Static permittivity, electronic permittivity and density of crystals that contain iodine

Below you will find 8 crystals that contain iodine, together with their static permittivity, electronic permittivity and density. These numbers were calculated using VASP and PBE.

| crystal | structure | static relative permittivity | electronic relative permittivity | density (g/cm³) |
|---|---|---|---|---|
| Li4H3IO3 | P2_1/m | 5 | 2.6 | 2.3 |
| Na3LiI4 | P-43m | 5 | 2.7 | 2.9 |
| CsKI2 | P-3m1 | 6 | 2.8 | 3.3 |
| Na3AgI4 | P-43m | 5 | 3.0 | 3.3 |
| NaIO4 | I4_1/a | 9 | 3.1 | 3.9 |
| Na3I2Br | P-3m1 | 8 | 3.2 | 3.5 |
| CsI | CsCl type | 9 | 3.2 | 4.2 |
| RbIO3 | R3m | 8 | 3.4 | 4.4 |

Of the crystals in the table, RbIO3 has the highest density, at 4.4 g/cm³, and Li4H3IO3 has the lowest, at 2.3 g/cm³. Broadly speaking, where the density is higher, the electronic permittivity is higher as well. Compare NaIO4 with Na3I2Br. Although NaIO4 has the higher density of the two (3.9 g/cm³ and 3.5 g/cm³), its electronic permittivity of 3.1 is lower than the 3.2 of Na3I2Br.

As a rule, PBE gives volumes a little above the measured ones, and therefore densities a little below them.